For this report I calculated the densities of states near the Fermi level of 15 crystals of the CsCl type, using PBEsol in FLEUR, and the results are gathered in the table below. All structures had first been relaxed with PBE, and these relaxed structures were then used for the calculations. The mean atomic mass is fixed by the formula, so it is not one of the calculated results.

```
crystal  mean atomic mass (u)  DOS within 0.2 eV of the Fermi level (states/eV per atom)
ZrTi                    69.55                                                       2.19
TiRu                    74.47                                                       0.25
NbRu                    96.99                                                       1.62
FePt                   125.46                                                       1.44
CuRu                    82.31                                                       1.27
AgMo                   101.91                                                       1.40
ZrRu                    96.15                                                       0.31
ZnAu                   131.18                                                       0.24
HfRu                   139.78                                                       0.23
ScGa                    57.34                                                       0.47
ZrIr                   141.72                                                       0.92
AlCo                    42.96                                                       0.44
TaW                    182.39                                                       0.73
TaRu                   141.01                                                       1.56
GaCo                    64.33                                                       0.64
```

The density of states near the Fermi level ranges from 0.23 states/eV per atom for HfRu up to 2.19 states/eV per atom for ZrTi. In this table there is no clear relationship between the mean atomic mass and the density of states near the Fermi level.